Calculated elastic constant C44, longitudinal speed of sound, Poisson's ratio and minimum optical phonon frequency for a set of crystals that contain tungsten

Here we give the elastic constant C44, longitudinal speed of sound, Poisson's ratio and minimum optical phonon frequency for 11 crystals that contain tungsten. These are calculated values, obtained with PET-OMAD-S in UPET.

```
crystal           C44 (GPa)  longitudinal speed of sound (km/s)  Poisson's ratio  min. optical phonon at Γ (cm⁻¹)
Na2ZrWS4 (P-6m2)       32.7                                 4.7             0.27                             41.3
NbAl2W5 (P-4m2)        94.0                                 5.2             0.28                            107.1
WSiN2 (P3m1)          120.4                                 6.9             0.29                            152.4
W3Si (Pm-3n)          100.4                                 5.2             0.29                            106.5
VWCN (R3m)            162.5                                 6.7             0.30                            209.3
VWN (P4/nmm)          115.4                                 6.2             0.31                            113.2
WSe3 (P6/mmm)           9.9                                 4.2             0.31                            -89.3
WP (I4_1md)            93.4                                 5.5             0.33                            113.3
NbW3 (P4/mmm)          97.2                                 4.8             0.33                            144.2
Nb4W5 (P-3m1)          78.4                                 4.7             0.35                             95.9
TaW5CN5 (P3m1)         39.2                                 4.5             0.45                             36.7
```

Sorting the table by minimum optical phonon frequency shows the longitudinal speed of sound mostly increasing along with it. NbW3 goes against the trend when set beside VWN. Its minimum optical phonon frequency is higher, 144.2 cm⁻¹ against 113.2 cm⁻¹, while its longitudinal speed of sound is lower, 4.8 km/s against 6.2 km/s. At the two ends of the minimum optical phonon frequency range stand VWCN, at the top with 209.3 cm⁻¹, and WSe3, at the bottom with -89.3 cm⁻¹. A negative value in this table stands for an imaginary phonon frequency. An imaginary frequency means that the structure is not stable in this form.